Table of minimum direct gap and density for crystals of space group R-3m

The table lists the minimum direct gap and density of 9 crystals of space group R-3m, calculated with vdW-DF-C09 in SIESTA.

```
crystal	minimum direct gap (eV)	density (g/cm³)
HgPbO2	1.688	9.093
CsBiSe2	1.417	6.283
ZrNCl	2.079	4.568
CdCl2	3.623	4.240
KYSe2	2.667	4.224
ZrS2	1.347	3.915
BaSrCl2F2	3.772	3.868
LiAlO2	6.265	3.326
CaCl2	5.520	2.348
```

The density tended to be lower where the minimum direct gap was larger, with some exceptions. For ZrNCl and ZrS2, the relation was reversed: ZrNCl had the larger minimum direct gap (2.079 eV, compared with 1.347 eV), yet its density (4.568 g/cm³) was higher than that of ZrS2 (3.915 g/cm³).